Calculated effective electron mass and refractive index for crystals that contain lithium

Below are the calculated effective electron mass and refractive index of 7 crystals that contain lithium. The calculations used r2SCAN as implemented in the unnamed code. The crystal structures used here had been relaxed beforehand with PBEsol.

```
crystal         structure  electron mass (mₑ)  long-wavelength refractive index
Li2CdSnS4          Pmn2_1               0.293                             2.154
Li2CdGeS4          Pmn2_1               0.297                             2.143
Li4Cd2GeSnS8           Pm               0.300                             2.150
NaLiAg2Cl4           Pmm2               0.395                             1.864
LiAgCl2              Pmmn               0.418                             1.912
Na2Li2AgBr2Cl3       Imm2               0.449                             1.757
Li4AgBr2Cl3          Immm               0.533                             1.827
```

Of all the entries, Li4AgBr2Cl3 reaches the largest effective electron mass and Li2CdSnS4 the smallest, with 0.533 mₑ and 0.293 mₑ respectively. There is a general tendency for a higher refractive index to go with a smaller effective electron mass. A departure from this pattern is seen for Li4Cd2GeSnS8 and Li2CdGeS4. Their refractive indices are 2.150 and 2.143, so Li4Cd2GeSnS8 has the higher refractive index, but the effective electron masses are 0.300 mₑ and 0.297 mₑ, so the effective electron mass of Li4Cd2GeSnS8 is larger. Among the 3 crystals that contain sulfur, the effective electron mass averages 0.297 mₑ. For the remaining crystals, the average is 0.449 mₑ. It should be kept in mind that these calculations say nothing about whether each crystal can actually be made. Some of them are known only on paper.